**Computed formation energy and net spin moment per atom for a set of crystals of three elements**

Listed below are 13 crystals of three elements together with their formation energy and net spin moment per atom, as calculated with PBEsol in VASP 6.6.1.

<table>
<tr><th>crystal</th><th>formation energy (eV/atom)</th><th>net moment per atom (μB)</th></tr>
<tr><td>HoNiSb (half-Heusler)</td><td>−0.8920</td><td>1.28</td></tr>
<tr><td>LaGdB12 (Fm-3m)</td><td>−0.5089</td><td>0.48</td></tr>
<tr><td>MnGa4Ir3 (Im-3m)</td><td>−0.3096</td><td>0.13</td></tr>
<tr><td>Li2IrO3 (C2/m)</td><td>−1.0936</td><td>0.17</td></tr>
<tr><td>Fe2Ni2Pt (R-3m)</td><td>0.0147</td><td>1.38</td></tr>
<tr><td>Nb4Co7Ge6 (Im-3m)</td><td>−0.4052</td><td>0.26</td></tr>
<tr><td>TaVO4 (Pmmm)</td><td>−2.5962</td><td>0.28</td></tr>
<tr><td>CoPdB (Ima2)</td><td>−0.0900</td><td>0.21</td></tr>
<tr><td>Al2Co3Ag3 (Fmmm)</td><td>0.0666</td><td>0.32</td></tr>
<tr><td>Al2Fe4Co (R-3m)</td><td>−0.2700</td><td>1.08</td></tr>
<tr><td>Cr2CN (P4/mmm)</td><td>−0.1824</td><td>0.76</td></tr>
<tr><td>Ni2CuRu (R3m)</td><td>0.1495</td><td>0.12</td></tr>
<tr><td>Co7IrSi4 (Pmm2)</td><td>−0.4539</td><td>0.07</td></tr>
</table>

Knowing the net spin moment per atom of a crystal here tells us little about its formation energy, since the two do not appear to be related in any clear way. In this set, no crystal exceeds Ni2CuRu in formation energy (0.1495 eV/atom), and none falls below TaVO4 (−2.5962 eV/atom).